Listed here are 6 crystals of space group I222 with their mean nearest-neighbour distance, formation energy, density and lattice parameter b, calculated with SevenNet-l3i5 in SevenNet.

```
crystal      mean nearest-neighbour distance (Å)  formation energy (eV/atom)  density (g/cm³)    b (Å)
ZrHf4SnO12                                1.9491                     -2.9221              4.1  10.8270
RbNaO6                                    1.7128                     -0.5912              2.5   8.3501
HfTa4NbSi12                               2.5869                     -0.5074              8.2   8.3587
GaInS2                                    2.5644                     -0.4522              4.3   7.6906
GaInSe2                                   2.6997                     -0.4399              5.3   7.9637
GaInTe2                                   2.8995                     -0.2581              5.8   8.2110
```

The mean nearest-neighbour distance and the formation energy tend to rise together. For ZrHf4SnO12 and RbNaO6 the order is not as expected. ZrHf4SnO12 has a larger mean nearest-neighbour distance (1.9491 Å against 1.7128 Å) and a lower formation energy (-2.9221 eV/atom against -0.5912 eV/atom). The formation energy ranges from -2.9221 eV/atom for ZrHf4SnO12 to -0.2581 eV/atom for GaInTe2. The 3 crystals that contain indium have a mean formation energy of -0.3834 eV/atom. The others have a mean of -1.3402 eV/atom.